# Defect formation energy and density of states near the Fermi level across point defects in crystals that contain nitrogen

Calculations with PBEsol in the unnamed code supplied the defect formation energy and density of states near the Fermi level for the 10 point defects in crystals that contain nitrogen listed here.

```
crystal     crystal structure                                                                    defect  defect formation energy (eV)  DOS within 0.4 eV of the Fermi level (states/eV per atom)
Zr3HfCN3                 Amm2                                         N-on-C antisite, cell of 32 atoms                          -1.7                                                        0.3
WMoN2                    Pmm2                                Mo vacancy (site 1 of 2), cell of 31 atoms                          -0.5                                                        0.5
NbVN2                    Pmm2                                        Nb-on-V antisite, cell of 32 atoms                           0.0                                                        0.2
Sc8ZrN6                   R-3                         Zr-on-Sc antisite (3-fold site), cell of 30 atoms                           0.3                                                        0.4
Zr3TiNb2N6                 Cm                                          O interstitial, cell of 25 atoms                           0.4                                                        0.3
Ti2CN                    Pmmn                                          H interstitial, cell of 33 atoms                           1.3                                                        0.3
WMo7N8                   Pmm2                                 N vacancy (site 3 of 4), cell of 31 atoms                           1.7                                                        0.4
Zr8C3N5                    Cm                           C-on-N antisite (site 5 of 5), cell of 32 atoms                           2.1                                                        0.3
Th2SbN2                I4/mmm  Th interstitial, −2% biaxial strain in the (001) plane, cell of 26 atoms                           4.6                                                        0.2
Ti2N                 I4_1/amd                                         Ti interstitial, cell of 31 atoms                           6.2                                                        0.6
```

Of all the entries, the Ti interstitial in Ti2N shows the highest defect formation energy and the N-on-C antisite in Zr3HfCN3 the lowest: 6.2 eV against -1.7 eV. The defect formation energy does not appear to follow the density of states near the Fermi level in any recognisable way here.

All defects are taken to be neutral. Their energies are given for atoms exchanged with the pure elements.